We calculated the lattice parameter c and volume per atom of 9 crystals of space group Cm with OFR2, using VASP, and collect the values below.

```
crystal         c (Å)  volume per atom (Å³)
MgCdTe2          7.88                  33.5
Cd4Te3Se         7.81                  32.6
Cd4Te2SeS        7.60                  30.2
MgCdTeS          7.42                  27.9
Cd4TeSeS2        7.41                  27.9
Al2GaCd3As3Se3   7.28                  25.0
Cd4SeS3          7.23                  25.7
MgCdS2           7.00                  23.5
YScC3N6          5.14                  11.7
```

No crystal in the table exceeds the volume per atom of MgCdTe2, and none falls below that of YScC3N6. The table shows a tendency for the volume per atom to rise along with the lattice parameter c.

An exception appears between Al2GaCd3As3Se3 (lattice parameter c 7.28 Å, volume per atom 25.0 Å³) and Cd4SeS3 (lattice parameter c 7.23 Å, volume per atom 25.7 Å³). The lattice parameter c is larger for Al2GaCd3As3Se3, but its volume per atom is smaller. Crystals that contain tellurium (5 in the table) reach a mean volume per atom of 30.4 Å³, compared with 21.5 Å³ for the rest.